Crystals with the hcp structure and their calculated Debye temperature and lattice parameter c

The following table holds calculated values. It gives the Debye temperature and lattice parameter c for 12 crystals with the hcp structure. The calculations used r2SCAN in VASP 6.6.1.

| crystal | elastic Debye temperature (K) | c (Å) |
|---|---|---|
| Ag | 224.6 | 4.736 |
| Pd | 217.5 | 4.625 |
| Ru | 573.6 | 4.264 |
| Ir | 362.8 | 4.436 |
| Fe | 706.9 | 3.848 |
| Hf | 258.1 | 5.030 |
| Al | 437.8 | 4.630 |
| Au | 146.0 | 4.876 |
| Zr | 294.4 | 5.162 |
| Rh | 415.6 | 4.352 |
| Co | 446.5 | 4.016 |
| Re | 397.1 | 4.464 |

The table shows a tendency. The Debye temperature mostly falls as the lattice parameter c grows. Al and Ir go against this tendency. The lattice parameter c of Al is larger, at 4.630 Å against 4.436 Å. Yet its Debye temperature is higher, at 437.8 K against 362.8 K. Among these crystals, the Debye temperature is highest for Fe (706.9 K). It is lowest for Au (146.0 K).